The table lists the Fermi velocity, density of states at the Fermi level, formation energy and density of 7 crystals of space group F-43m, calculated with r2SCAN in the unnamed code.

| crystal | mean Fermi velocity (×10⁵ m/s) | DOS at the Fermi level (states/eV per atom) | formation energy (eV/atom) | density (g/cm³) |
|---|---|---|---|---|
| InFeAgPd | 5.241 | 0.487 | -0.035 | 9.75 |
| InAgPdRe | 6.698 | 0.337 | 0.472 | 12.58 |
| MnInAgPd | 9.309 | 0.343 | -0.299 | 9.36 |
| MgScTlAg | 7.201 | 0.360 | -0.281 | 7.70 |
| MgZrTlAg | 4.680 | 0.402 | -0.062 | 8.56 |
| MgHfTlAg | 5.643 | 0.334 | 0.045 | 10.47 |
| InCuAgPd | 11.677 | 0.313 | -0.183 | 10.18 |

Crystals with a higher density tend to have a higher formation energy as well, though not without exception. The trend does not hold for MnInAgPd and MgScTlAg. Although MnInAgPd has the higher density, 9.36 g/cm³ compared with 7.70 g/cm³, its formation energy of -0.299 eV/atom is lower than that of MgScTlAg, -0.281 eV/atom. Of the crystals in the table, InAgPdRe has the highest formation energy (0.472 eV/atom) and MnInAgPd has the lowest formation energy (-0.299 eV/atom).